### Computed band gap, volume per atom and minimum optical phonon frequency of crystals that contain zinc

The following table summarizes calculated band gap, volume per atom and minimum optical phonon frequency for 6 crystals that contain zinc. The calculations employed PBEsol+U as implemented in the unnamed code.

```
crystal	structure	band gap (eV)	volume per atom (Å³)	min. optical phonon at Γ (cm⁻¹)
Zn2TeSe	P3m1	0.55	25.27	44.2
Mg3Zn2CdSe6	P31m	1.55	25.18	47.0
MgZnSe2	P3m1	1.65	24.31	50.9
Mg3Zn2CdO6	P31m	1.56	12.51	111.5
ZnAlInO4	R3m	2.11	11.23	94.5
MgZnO2	R-3m	2.80	9.54	166.9
```

With some exceptions, the crystals with a larger volume per atom show a smaller band gap. One departure from the trend concerns MgZnSe2 and Mg3Zn2CdO6: the volume per atom of MgZnSe2 is larger (24.31 Å³ versus 12.51 Å³), yet its band gap (1.65 eV) is larger than that of Mg3Zn2CdO6 (1.56 eV). The band gap ranges from 0.55 eV for Zn2TeSe to 2.80 eV for MgZnO2.